Calculated mean nearest-neighbour distance and formation energy for crystals that contain tantalum

For 18 crystals that contain tantalum, the table gives the mean nearest-neighbour distance and formation energy calculated with revPBE in GPAW 26.7.0. The column for mean atomic mass is derived from the formula alone.

| crystal | structure | mean nearest-neighbour distance (Å) | mean atomic mass (u) | formation energy (eV/atom) |
|---|---|---|---|---|
| TaNb3 | Fm-3m | 2.878 | 115 | −0.0013 |
| Ta2Nb | P-3m1 | 2.861 | 152 | −0.0046 |
| TaCu | R-3m | 2.815 | 122 | 0.2572 |
| TaW3 | Fm-3m | 2.789 | 183 | −0.0821 |
| TaNb3 | Pm-3n | 2.737 | 115 | 0.0548 |
| TaCu | CsCl type | 2.717 | 122 | 0.1987 |
| TiTaCu2 | Heusler | 2.699 | 89 | 0.0913 |
| TaMo3 | Pm-3n | 2.639 | 117 | 0.0683 |
| TaNi3 | Fm-3m | 2.551 | 89 | −0.1795 |
| TaNbC2 | P4/mmm | 2.246 | 74 | −0.6449 |
| TiTaC2 | P4/mmm | 2.212 | 63 | −0.8266 |
| Ta8C5 | R-3m | 2.198 | 116 | −0.6016 |
| TaMoCN | P3m1 | 2.188 | 76 | −0.4037 |
| Ta2NbVC2 | P3m1 | 2.159 | 88 | −0.5578 |
| TaC | P6_3/mmc | 2.150 | 96 | −0.4802 |
| Ta2VWC2 | P3m1 | 2.141 | 103 | −0.4706 |
| Li2TaSbO6 | R3 | 1.996 | 41 | −2.0161 |
| Li2TaNbO6 | R3 | 1.950 | 38 | −2.4948 |

Formation energy ranges from −2.4948 eV/atom for Li2TaNbO6 to 0.2572 eV/atom for TaCu (R-3m). Where the formation energy is higher, the mean nearest-neighbour distance tends to be larger too.

Not every pair follows this. For Ta2VWC2, the formation energy is higher than for TiTaC2 (−0.4706 eV/atom against −0.8266 eV/atom), but the mean nearest-neighbour distance is smaller (2.141 Å against 2.212 Å). A further exception is TaCu (CsCl type): its formation energy of 0.1987 eV/atom is higher than the −0.0013 eV/atom of TaNb3 (Fm-3m), yet its mean nearest-neighbour distance, 2.717 Å, is smaller than that of TaNb3 (Fm-3m) (2.878 Å).

These results do not establish that all of the crystals can be made, and some exist only on paper.